**Crystals that contain antimony: bulk modulus, density and formation energy**

For 10 crystals that contain antimony, the following table gives the bulk modulus, density and formation energy as calculated with PET-OMat-S+D3(BJ) in UPET 0.3.1.

| crystal | structure | bulk modulus (GPa) | density (g/cm³) | formation energy (eV/atom) |
|---|---|---|---|---|
| Al3In3SbP5 | Cm | 69.2 | 4.0 | -0.30 |
| Al2In3SbP4 | Cm | 64.9 | 4.3 | -0.25 |
| In4SbAsP2 | Amm2 | 53.4 | 5.2 | -0.11 |
| In2SbP | P3m1 | 49.1 | 5.3 | -0.05 |
| Sb4Se3S3 | P2/m | 35.8 | 5.4 | -0.31 |
| InBi2SbTeSe5 | Cm | 34.5 | 6.9 | -0.35 |
| BiSb3Te3S3 | Cm | 34.0 | 6.2 | -0.24 |
| Bi2Sb2Se3S3 | R3m | 33.6 | 6.3 | -0.35 |
| Bi2Sb4Te9 | C2/m | 33.6 | 7.0 | -0.16 |
| BiSbTeSeS | Cm | 31.7 | 6.6 | -0.28 |

Where the bulk modulus is higher, the density is mostly lower. Compared with Bi2Sb2Se3S3, InBi2SbTeSe5 has a higher bulk modulus, 34.5 GPa against 33.6 GPa, but a density that is higher, 6.9 g/cm³ against 6.3 g/cm³. The mean bulk modulus is 59.2 GPa among the 4 crystals that contain phosphorus and 33.9 GPa among the others. The bulk modulus is highest for Al3In3SbP5, at 69.2 GPa, and lowest for BiSbTeSeS, at 31.7 GPa.